### Calculated ionisation energy, electron affinity and band gap of films that contain chlorine

The table below lists the ionisation energy, electron affinity and band gap of 10 films that contain chlorine, all calculated with SCAN in VASP. These calculations start from structures relaxed with PBEsol, not with the method used for the properties themselves.

```
crystal,crystal structure,film,ionisation energy (eV),electron affinity (eV),band gap (eV)
NaCl(001),rock salt,8.4 Å,7.1,1.167,5.9
Mg3H2Cl4(100),–,"7 Å, Cl at the surface",7.8,2.734,5.0
RbGeCl3(100),P2_1/m,5.5 Å,6.6,2.327,4.3
KTlCl2(10-10),P-3m1,15.0 Å,6.4,2.261,4.1
Na2HCl(11-20),–,"7 Å, Cl at the surface",5.0,1.135,3.9
Na4H2ICl(11-20),–,"7 Å, I at the surface",5.5,1.664,3.9
Mg3H2I2Cl2(100),–,"7 Å, I at the surface",5.9,3.034,2.9
Rb2PdCl6(111),Fm-3m,17.1 Å,7.0,5.434,1.6
LiInAsCl(11-20),R3m,6.3 Å,5.2,3.945,1.3
Mg2AsCl(11-20),R3m,6.5 Å,4.7,3.768,1.0
```

The largest band gap in the table belongs to NaCl(001) (5.9 eV), the smallest to Mg2AsCl(11-20) (1.0 eV). Crystals with a larger band gap tend to have a higher ionisation energy as well, although the trend is not without exceptions. Na2HCl(11-20) and Rb2PdCl6(111) go against this trend. Na2HCl(11-20) has the larger band gap of the two (3.9 eV against 1.6 eV), yet its ionisation energy, 5.0 eV, is lower than that of Rb2PdCl6(111), 7.0 eV. Averaged over the 3 crystals that contain sodium, the band gap is 4.6 eV. For the remaining crystals the mean is 2.9 eV.